Listed below are 15 crystals that contain sulfur together with their density and volume per atom. These quantities were computed with r2SCAN+D3(BJ), and the calculations were run in the unnamed code. The mean atomic mass follows from the formula of each compound and is included for reference, not as a calculated result.

| crystal | mean atomic mass (u) | density (g/cm³) | volume per atom (Å³) |
|---|---|---|---|
| ZrHf2WSe3S5 (Pm) | 85.77 | 6.431 | 22.1 |
| Hg3BiSbS2Cl8 (Cm) | 85.35 | 5.326 | 26.6 |
| Hf3SnSe2S6 (C2/m) | 83.71 | 5.908 | 23.5 |
| Hf3SnS8 (P-3m1) | 75.89 | 5.559 | 22.7 |
| La4S3N2 (Pnnm) | 75.54 | 5.383 | 23.3 |
| Zr4Se5S3 (P1) | 71.33 | 5.395 | 22.0 |
| ZrSeS (P1) | 67.42 | 4.620 | 24.2 |
| ZrSeS (C2/m) | 67.42 | 4.624 | 24.2 |
| HfTiS4 (C2/m) | 59.10 | 4.730 | 20.7 |
| Nb3SeS5 (R3) | 57.55 | 4.841 | 19.7 |
| GaCdCuS3 (Cc) | 56.98 | 4.652 | 20.3 |
| Al3GaIn4S12 (R3) | 49.73 | 4.256 | 19.4 |
| ZrTiS4 (P-3m1) | 44.56 | 3.534 | 20.9 |
| NbPS4 (I-4) | 42.02 | 2.861 | 24.4 |
| V2S5 (C2/c) | 37.45 | 3.455 | 18.0 |

- In general, the density tends to be higher where the mean atomic mass is higher.
- One deviation concerns ZrSeS (P1) and Nb3SeS5. The mean atomic mass is higher for ZrSeS (P1), at 67.42 u against 57.55 u, but the density of ZrSeS (P1), 4.620 g/cm³, is lower than that of Nb3SeS5, 4.841 g/cm³.
- Although the atoms of ZrSeS (P1) are heavier, it is the less dense of the two, because they occupy more space: a volume per atom of 24.2 Å³ against 19.7 Å³ for Nb3SeS5. Since density equals the mean atomic mass divided by the volume per atom, this larger volume accounts for the result.
- The values of the density span the interval between 2.861 g/cm³, found for NbPS4, and 6.431 g/cm³, found for ZrHf2WSe3S5.
- The 4 crystals that contain hafnium have a mean density of 5.657 g/cm³, while the remaining crystals have a mean of 4.450 g/cm³.